## Calculated elastic constant C33, Young's modulus and elastic constant C11 for crystals that contain lithium

This memo reports elastic constant C33, Young's modulus and elastic constant C11 for 9 crystals that contain lithium. All values come from MACE-MPA-0 calculations in MACE.

| crystal | structure | C33 (GPa) | Young's modulus (GPa) | C11 (GPa) |
|---|---|---|---|---|
| Li6IClO2 | P4/mmm | 58.85 | 72.38 | 78.0 |
| Li9Sn4 | P6_3/mmc | 79.70 | 44.84 | 54.5 |
| LiGaNiCl6 | P-31c | 82.12 | 52.63 | 65.6 |
| Li4In2CoCu | R3m | 103.72 | 71.61 | 97.8 |
| Li3NbGa3O8 | R-3m | 147.22 | 118.29 | 241.6 |
| Li4TaV2BiO12 | R3 | 179.27 | 124.80 | 170.3 |
| LiMgPt4 | P-6 | 229.19 | 137.10 | 262.3 |
| LiMg6InO8 | P4/mmm | 236.13 | 241.09 | 255.6 |
| Li2ZrWO6 | P4/m | 402.42 | 182.04 | 191.2 |

LiMg6InO8 tops the table in Young's modulus with 241.09 GPa. Li9Sn4 sits at the bottom with 44.84 GPa. Crystals with a higher Young's modulus mostly have a higher elastic constant C33 as well. The trend fails for Li6IClO2 against LiGaNiCl6: Li6IClO2 leads in Young's modulus (72.38 GPa against 52.63 GPa), but its elastic constant C33 is lower (58.85 GPa against 82.12 GPa).